## Calculated maximum atomic spin moment and volume per atom for crystals of space group P4mm that contain platinum

This table covers maximum atomic spin moment and volume per atom for 8 crystals of space group P4mm that contain platinum. The numbers come from calculations. They were run in SIESTA with PBE. Volumes from PBE tend to be a little too large. Densities are then a little too low. A calculated result says nothing about synthesis. Some of these crystals have only been predicted.

<table>
<tr><th>crystal</th><th>max. spin moment of an atom (μB)</th><th>volume per atom (Å³)</th></tr>
<tr><td>CrFeNiPt</td><td>2.8</td><td>12.60</td></tr>
<tr><td>Fe3NiPt</td><td>3.0</td><td>12.66</td></tr>
<tr><td>Fe3CoPt</td><td>3.2</td><td>12.68</td></tr>
<tr><td>MnFeNi3Pt3</td><td>3.6</td><td>13.29</td></tr>
<tr><td>FeNiPtMo</td><td>2.9</td><td>13.57</td></tr>
<tr><td>Fe3PdPt</td><td>3.1</td><td>13.60</td></tr>
<tr><td>FeNiPtW</td><td>2.9</td><td>13.69</td></tr>
<tr><td>TaFeNiPt</td><td>2.9</td><td>14.18</td></tr>
</table>

In this set, the volume per atom does not follow the maximum atomic spin moment in any clear way.